For this exercise, 9 crystals that contain tellurium were calculated with PBE+D3(BJ) in VASP, and the table gives their density, formation energy and volume per atom.

| crystal | density (g/cm³) | formation energy (eV/atom) | volume per atom (Å³) |
|---|---|---|---|
| TaTe2 (Pa-3) | 9.2 | 0.0737 | 26.1 |
| Bi4Te5Se (Cm) | 8.1 | -0.1884 | 31.8 |
| PtSnTe4 (C2/m) | 8.4 | -0.2465 | 27.2 |
| Mo4Te7Se (Pm) | 7.9 | -0.2722 | 23.7 |
| Re2Mo2TeSe5S2 (P3m1) | 8.2 | -0.4078 | 19.3 |
| Al4Te2SeS (P3) | 3.7 | -0.4808 | 26.5 |
| Al4Te3Se3 (P2/m) | 5.0 | -0.5311 | 24.1 |
| Mo2TeSe3 (P-6m2) | 7.4 | -0.5569 | 20.8 |
| ReSnTeO8 (P3m1) | 4.9 | -1.1785 | 17.3 |

Crystals with a larger volume per atom mostly have a higher formation energy as well. A case that runs against it is PtSnTe4, whose volume per atom of 27.2 Å³ exceeds the 26.1 Å³ of TaTe2, while its formation energy of -0.2465 eV/atom is lower than the value for TaTe2, 0.0737 eV/atom. The 3 crystals that contain molybdenum have a mean volume per atom of 21.3 Å³. The others have a mean of 25.5 Å³.